Table of maximum zone-centre phonon frequency without LO shift, mean nearest-neighbour distance, density and minimum optical phonon frequency for crystals that contain cobalt

This page collects calculated maximum zone-centre phonon frequency without LO shift, mean nearest-neighbour distance, density and minimum optical phonon frequency for 9 crystals that contain cobalt. The calculations were carried out in VASP 6.6.1 at the PBE level.

| crystal | max. phonon at Γ, no LO shift (cm⁻¹) | mean nearest-neighbour distance (Å) | density (g/cm³) | min. optical phonon at Γ (cm⁻¹) |
|---|---|---|---|---|
| FeCo3 (Cu3Au type) | 290.33 | 2.50 | 8.70 | 189.45 |
| CaCoO2 (P4/mmm) | 587.62 | 2.05 | 4.63 | 186.97 |
| MnCoNiGe (F-43m) | 251.16 | 2.51 | 8.41 | 184.36 |
| NbCo2Ru (P4/mmm) | 227.36 | 2.63 | 10.01 | 155.14 |
| Al2CoMo (P4/mmm) | 360.88 | 2.53 | 6.44 | 132.33 |
| FeCoNiPt (Pmmm) | 235.85 | 2.58 | 12.29 | 128.16 |
| MgCoO2 (P3m1) | 527.19 | 1.98 | 3.97 | 122.39 |
| CoNiTe2 (P-3m1) | 206.30 | 2.63 | 8.57 | 89.87 |
| Zr4Co4BiSb3 (P-43m) | 249.70 | 2.64 | 8.48 | 83.94 |

- Of all crystals in the table, MgCoO2 has the lowest density (3.97 g/cm³) and FeCoNiPt the highest (12.29 g/cm³).
- In general, the maximum zone-centre phonon frequency without LO shift is lower where the density is higher.
- An exception is found for FeCo3 and Zr4Co4BiSb3: the density of FeCo3 is higher (8.70 g/cm³ against 8.48 g/cm³), yet its maximum zone-centre phonon frequency without LO shift is higher (290.33 cm⁻¹ against 249.70 cm⁻¹).
- Among the listed crystals, 3 contain nickel. Their mean density is 9.76 g/cm³, against 7.04 g/cm³ for the others.

These results do not indicate which of the crystals can be made. Some of them have so far existed only on paper.